This table holds calculated band gaps for 8 crystals of four elements. The method is PBE, and the program is SIESTA 5.4.2. Structure relaxation was done separately, with PBEsol. Unlike the other columns, the mean atomic mass is taken from the formula alone.

| crystal | band gap (eV) | mean atomic mass (u) |
|---|---|---|
| ZrHfW2C2 (P3m1) | 0.000 | 110.2 |
| MnPbTeS (R3m) | 0.554 | 105.4 |
| NiCuTeSe (R3m) | 0.000 | 82.2 |
| TiCuAgRu (P4mm) | 0.000 | 80.1 |
| Fe5Co6CuPt2 (P4mm) | 0.000 | 77.6 |
| Al3In2As4P (Imm2) | 1.252 | 64.1 |
| Mg2GeSnN4 (Pc) | 1.904 | 37.0 |
| ScAl2GaO6 (Cm) | 3.727 | 26.5 |

Crystals with a higher mean atomic mass mostly have a smaller band gap. MnPbTeS and Fe5Co6CuPt2 go against this. MnPbTeS has the higher mean atomic mass, 105.4 u to 77.6 u, while its band gap of 0.554 eV is larger than the 0.000 eV of Fe5Co6CuPt2. The 3 crystals that contain copper have a mean band gap of 0.000 eV. The others average 1.487 eV.